I run MACE-MPA-0 calculations in MACE 0.3.16 for 7 crystals of space group R-3m, and the table shows the resulting maximum zone-centre phonon frequency without LO shift, mean nearest-neighbour distance and density.

| crystal | max. phonon at Γ, no LO shift (cm⁻¹) | mean nearest-neighbour distance (Å) | density (g/cm³) |
|---|---|---|---|
| CsRbH2 | 745.06 | 3.060 | 3.1 |
| Cd2Ag4AuPd | 139.31 | 2.854 | 10.9 |
| Rh3Pb2Te2 | 201.84 | 2.730 | 10.3 |
| Co2RhIr | 232.08 | 2.616 | 13.2 |
| TiVC2 | 707.24 | 2.104 | 5.4 |
| LiAg3O2 | 751.61 | 1.962 | 5.8 |
| K2SrC2O6 | 1371.02 | 1.702 | 2.8 |

As a rule, though not a strict one, a crystal with a higher density has a lower maximum zone-centre phonon frequency without LO shift. Against this tendency, Co2RhIr has a higher density than Cd2Ag4AuPd (13.2 g/cm³ against 10.9 g/cm³) and yet a higher maximum zone-centre phonon frequency without LO shift (232.08 cm⁻¹ against 139.31 cm⁻¹). K2SrC2O6 has the lowest density, 2.8 g/cm³, and Co2RhIr the highest, 13.2 g/cm³.